# Results for silicon vacancies: maximum shift of a host atom and outward shift of the neighbours

The 8 silicon vacancies in the following table were each treated with PBEsol in VASP, and the table shows the calculated maximum shift of a host atom and outward shift of the neighbours.

```
crystal,crystal structure,defect,max. shift of a host atom (Å),mean outward shift of neighbours (Å)
SiO2,P4_2/mnm,"Si vacancy, cell of 23 atoms",0.1,0.11
WMoSi4,Cmme,"Si vacancy (next to 1 Mo, 5 Si and 4 W), cell of 35 atoms",0.2,-0.03
Si2GeN4,Cc,"Si vacancy (site 1 of 2), cell of 27 atoms",0.3,0.17
Si5Ge,I-4m2,"Si vacancy (site 3 of 3), cell of 29 atoms",0.4,-0.31
BaSi2,P4_332,"Si vacancy, cell of 23 atoms",0.5,0.04
Y3Si2F,P-4m2,"Si vacancy, cell of 23 atoms",0.8,-0.12
TiTaSi2,P-6m2,"Si vacancy, cell of 35 atoms",1.4,-0.12
Si3Sn2,R3m,"Si vacancy (site 1 of 6), cell of 29 atoms",2.0,-0.45
```

The Si vacancy in Si3Sn2 has the largest maximum shift of a host atom in the table, at 2.0 Å, whereas the smallest maximum shift of a host atom belongs to the Si vacancy in SiO2, at 0.1 Å. Crystals with a larger maximum shift of a host atom tend to have a smaller outward shift of the neighbours, although the trend is not perfect. The trend does not hold everywhere. Compare the Si vacancy in Y3Si2F and the Si vacancy in Si5Ge, with a maximum shift of a host atom of 0.8 Å and 0.4 Å respectively. Although the Si vacancy in Y3Si2F has the larger maximum shift of a host atom, its outward shift of the neighbours of -0.12 Å is larger than the -0.31 Å found for the Si vacancy in Si5Ge.